Below you will find 7 films with (110) faces with their band gap and electron affinity, all of them computed with rev-vdW-DF2 in CP2K 2026.2. Before these calculations, the structures had been relaxed with r2SCAN.

```
crystal	crystal structure	film	band gap (eV)	electron affinity (eV)
TaC(110)	zinc blende	6.8 Å	0.2	4.32
ZnSnSb2(110)	I-42d	4.5 Å	0.6	4.29
Si2GeC(110)	I-42d	3.5 Å	0.7	4.39
CsYHgSe3(110)	Cmcm	4.1 Å	1.5	3.39
SrSe(110)	rock salt	13.2 Å	1.7	2.59
Cs2YAgF6(110)	Fm-3m	10.0 Å	2.4	3.55
SiO2(110)	C222_1	4.3 Å	5.5	3.03
```

The band gap and the electron affinity mostly move in opposite directions here: when the band gap is larger, the electron affinity tends to be smaller. This does not hold for Si2GeC(110) and TaC(110). Although Si2GeC(110) has a larger band gap, 0.7 eV against 0.2 eV, its electron affinity of 4.39 eV is larger than the 4.32 eV of TaC(110). The smallest electron affinity belongs to SrSe(110), at 2.59 eV. The largest belongs to Si2GeC(110), at 4.39 eV.